Density and density of states near the Fermi level of crystals of space group P2/m

For 13 crystals of space group P2/m, we calculated the density and density of states near the Fermi level using rev-vdW-DF2 as implemented in VASP 6.6.1, and the results are collected here.

```
crystal     density (g/cm³)  DOS within 0.2 eV of the Fermi level (states/eV per atom)
TiMoCl4                4.19                                                        0.5
ZrVSe4                 5.70                                                        0.5
ReSnS4                 5.96                                                        0.6
PdPtS4                 6.77                                                        0.2
MoSnTe4                6.99                                                        0.7
PtWS4                  7.43                                                        0.5
CoAgTe4                7.55                                                        0.6
CrPtTe4                8.23                                                        0.4
HfPtTe2Se2             8.65                                                        0.3
PtWSe4                 8.92                                                        0.5
PdPtTe4                9.01                                                        0.5
TaReSe4                9.04                                                        0.3
PtReTe4                9.68                                                        0.7
```

The density ranges from 4.19 g/cm³ for TiMoCl4 to 9.68 g/cm³ for PtReTe4. The density of states near the Fermi level does not follow the density in any obvious way here.